### Crystals of three elements, band gaps

Listed below are the band gaps of 8 crystals of three elements, as calculated with r2SCAN+D3(BJ)-ATM in the unnamed code. The atomic positions and cell shapes were relaxed with r2SCAN first. No calculation is involved in the mean atomic mass. It is fixed by the formula.

| crystal | structure | mean atomic mass (u) | band gap (eV) |
|---|---|---|---|
| VAg3O4 | I-42m | 54.82 | 0.861 |
| Nb4As3P | P1 | 78.42 | 0.000 |
| ZrSiO4 | P2 | 30.55 | 5.105 |
| WMo3N4 | P2/m | 65.96 | 0.000 |
| Zr2Nb3N5 | R-3m | 53.12 | 0.000 |
| GaInS3 | R3c | 56.14 | 0.827 |
| GaIn4Sb5 | I-4m2 | 113.78 | 0.000 |
| Na3VO4 | I-42m | 22.99 | 4.321 |

The mean band gap is 3.429 eV for the 3 crystals that contain oxygen and 0.165 eV for all others. The band gap and the mean atomic mass tend to move in opposite directions: where the band gap is larger, the mean atomic mass is usually lower. An exception: GaInS3 has a band gap of 0.827 eV and Zr2Nb3N5 one of 0.000 eV, so the band gap of GaInS3 is larger. Even so, the mean atomic mass of GaInS3 (56.14 u) is higher than that of Zr2Nb3N5 (53.12 u).